What follows is a table of 15 lead-doped crystals together with their distance to the site's neighbours and substitution energy. The values are not measured but calculated, using PBE as implemented in VASP.

```
crystal        crystal structure                      defect  mean distance to neighbours (Å)  substitution energy (eV)
AlInP2                        Cm  Pb-doped, cell of 32 atoms                            2.700                      2.38
Ba2TiSnO6                  Fm-3m  Pb-doped, cell of 40 atoms                            2.169                      2.70
Ta3Sb                      Pm-3n  Pb-doped, cell of 32 atoms                            2.996                      1.47
Ti2AlN                  P6_3/mmc  Pb-doped, cell of 32 atoms                            2.954                      1.11
ScBiTeO2                    I4mm  Pb-doped, cell of 25 atoms                            2.490                     -0.19
TaNb2C3                    P-3m1  Pb-doped, cell of 24 atoms                            2.370                      7.74
CaAl2InAs                   P3m1  Pb-doped, cell of 30 atoms                            2.934                      0.51
InCuO2                  P6_3/mmc  Pb-doped, cell of 32 atoms                            2.368                      1.82
Zr2TiN3                     P2/m  Pb-doped, cell of 24 atoms                            2.500                      6.50
PdBi                   NiAs type  Pb-doped, cell of 32 atoms                            2.891                      0.15
Al2GaInO6                     R3  Pb-doped, cell of 40 atoms                            2.337                      6.79
Al4In4Sb3AsP4                R3m  Pb-doped, cell of 32 atoms                            2.788                      1.18
GeSb4Te4                   P-3m1  Pb-doped, cell of 36 atoms                            3.204                     -0.70
ZrNbC2                    P4/mmm  Pb-doped, cell of 32 atoms                            2.373                      8.08
PdSbS                      P2_13  Pb-doped, cell of 24 atoms                            2.745                      0.19
```

The largest distance to the site's neighbours in the table belongs to Pb-doped GeSb4Te4 and the smallest to Pb-doped Ba2TiSnO6, the two values being 3.204 Å and 2.169 Å. The substitution energy broadly moves against the distance to the site's neighbours, so that crystals whose distance to the site's neighbours is larger tend to have a substitution energy that is lower. A departure from this tendency is seen for Pb-doped Ta3Sb and Pb-doped ScBiTeO2. Of the two, Pb-doped Ta3Sb has the larger distance to the site's neighbours, 2.996 Å compared with 2.490 Å, whereas its substitution energy, 1.47 eV, is higher than the -0.19 eV of Pb-doped ScBiTeO2. Another departure occurs between Pb-doped ZrNbC2 and Pb-doped Ba2TiSnO6. Here Pb-doped ZrNbC2 combines the larger distance to the site's neighbours, 2.373 Å as against 2.169 Å, with a substitution energy of 8.08 eV that is higher than that of Pb-doped Ba2TiSnO6 (2.70 eV). Although the distance to the site's neighbours of Pb-doped InCuO2 (2.368 Å) is close to that of Pb-doped ZrNbC2 (2.373 Å), the two are clearly apart in substitution energy, with 1.82 eV against 8.08 eV. A mean distance to the site's neighbours of 2.341 Å is found for the 4 crystals that contain oxygen, and of 2.769 Å for the rest.